The transverse speed of sound, longitudinal speed of sound and minimum optical phonon frequency of crystals of space group R3m that contain sulfur

The table below lists the transverse speed of sound, longitudinal speed of sound and minimum optical phonon frequency of 15 crystals of space group R3m that contain sulfur, which I calculated with PBEsol in VASP 6.6.1. I have included the mean atomic mass, but it was not calculated in the same sense as the other columns. It comes from the formula alone.

| crystal | transverse speed of sound (km/s) | longitudinal speed of sound (km/s) | mean atomic mass (u) | min. optical phonon at Γ (cm⁻¹) |
|---|---|---|---|---|
| GaHgSbS | 1.9 | 3.61 | 106.03 | 28.21 |
| BeCd3SeS3 | 2.2 | 4.47 | 65.17 | 47.61 |
| MgCdS2 | 2.2 | 4.86 | 50.21 | 57.74 |
| MgZnS2 | 2.8 | 5.69 | 38.45 | 69.37 |
| MgHg3Se2S2 | 1.5 | 3.33 | 106.02 | 19.87 |
| Hg2TeS | 1.3 | 2.91 | 140.21 | 19.31 |
| MgPbSeS | 2.3 | 4.14 | 85.63 | 74.26 |
| Zn3CdSe3S | 2.2 | 4.32 | 72.19 | 54.71 |
| NiS | 3.5 | 6.44 | 45.38 | 158.59 |
| Cd4HgSe4S | 1.6 | 3.50 | 99.82 | 19.11 |
| Li3NbTe3S | 1.2 | 2.14 | 66.07 | 25.80 |
| InCdPS | 2.3 | 4.50 | 72.57 | 45.69 |
| MgHgS2 | 1.8 | 4.01 | 72.25 | 43.18 |
| ZnAlSbS | 2.6 | 4.72 | 61.55 | 53.40 |
| Mg2TeS | 2.1 | 4.49 | 52.07 | 57.79 |

At one end of the range in transverse speed of sound stands NiS with 3.5 km/s, at the other Li3NbTe3S with 1.2 km/s. As a rough rule, the higher the transverse speed of sound, the higher the longitudinal speed of sound, with some exceptions.

Not every pair fits. For MgPbSeS and Mg2TeS the transverse speed of sound is 2.3 km/s and 2.1 km/s, the longitudinal speed of sound 4.14 km/s and 4.49 km/s, so MgPbSeS has the lower longitudinal speed of sound in spite of its higher transverse speed of sound. Another exception I want to point out is InCdPS against MgCdS2: InCdPS has the higher transverse speed of sound (2.3 km/s versus 2.2 km/s), but its longitudinal speed of sound of 4.50 km/s is lower than the 4.86 km/s of MgCdS2. Among the 5 crystals that contain mercury, the transverse speed of sound averages 1.6 km/s. Among the others it averages 2.3 km/s.